Surface energy and mean nearest-neighbour distance of films that contain barium, calculated values

For 13 films that contain barium, the surface energy and mean nearest-neighbour distance listed here were obtained from calculations with MACE-MPA-0, carried out in MACE.

| crystal | crystal structure | film | surface energy (J/m²) | mean nearest-neighbour distance (Å) |
|---|---|---|---|---|
| BaWO4(001) | I4_1/a | 6.3 Å | 0.4 | 1.9749 |
| BaSrZrTiO6(100) | I-4 | 11.4 Å | 0.9 | 2.0831 |
| Ba2LaNbO6(010) | C2/m | 12.1 Å | 1.0 | 2.1835 |
| BaZrO2(11-20) | R3m | 3.7 Å | 0.1 | 2.2117 |
| Ba2PdO3(001) | Immm | 6.6 Å | 0.5 | 2.3089 |
| Ba2SnO4(001) | I4/mmm | 6.6 Å | 0.5 | 2.3112 |
| BaFe2S3(110) | Cmcm | 20.3 Å | 0.3 | 2.3349 |
| BaAl2P2(11-20) | P6_3/mmc | 4.0 Å | 0.5 | 2.4641 |
| Ba2N(11-20) | R-3m | 7.8 Å | 0.2 | 2.5412 |
| BaTiNi2Sb2(11-20) | R3m | 6.4 Å | 0.9 | 2.5555 |
| BaO(110) | rock salt | 9.8 Å | 0.8 | 2.6280 |
| BaSi(001) | Cmcm | 12.5 Å | 0.5 | 2.8807 |
| BaMgGe(100) | P4/nmm | 4.6 Å | 0.5 | 2.8883 |

No clear relation between the surface energy and the mean nearest-neighbour distance can be discerned in this table. The mean nearest-neighbour distance ranges from 1.9749 Å for BaWO4(001) to 2.8883 Å for BaMgGe(100).